Below are calculated electron affinity and ionisation energy for 14 films with (100) faces. Method: LDA, program: SIESTA. The crystal structures were relaxed with PBEsol beforehand.

| crystal | crystal structure | film | electron affinity (eV) | ionisation energy (eV) |
|---|---|---|---|---|
| CsHF2(100) | I4/mcm | 6.1 Å | 0.9 | 7.698 |
| K2PtH4(100) | I4/mmm | 14.2 Å | 2.7 | 4.955 |
| SiO2(100) | Pna2_1 | 5.1 Å | 2.9 | 8.729 |
| HfO2(100) | Pca2_1 | 10.4 Å | 3.4 | 7.371 |
| Si5Sn(100) | I-4m2 | 5.9 Å, H-capped | 3.6 | 4.634 |
| Mg2SiSnN4(100) | I-4 | 4.7 Å | 3.7 | 4.605 |
| LiGaS2(100) | Pmn2_1 | 9.5 Å | 3.8 | 6.170 |
| Al2GaP3(100) | I-4m2 | 3.9 Å | 3.8 | 5.937 |
| InAlN2(100) | Pna2_1 | 14.3 Å | 4.4 | 5.543 |
| In3AsN2(100) | Imm2 | 7.5 Å | 4.5 | 5.132 |
| YAgTe2(100) | P-42_1m | 13.8 Å | 4.6 | 5.418 |
| TeSe5(100) | C2 | 21.1 Å | 5.2 | 5.646 |
| WO3(100) | P4/ncc | 5.3 Å | 5.9 | 8.465 |
| LiNiO2(100) | C2/m | 9.5 Å | 6.4 | 6.460 |

Ionisation energy and electron affinity show no clear connection in this set of crystals. LiNiO2(100) has the largest electron affinity in the table at 6.4 eV, and CsHF2(100) the smallest at 0.9 eV.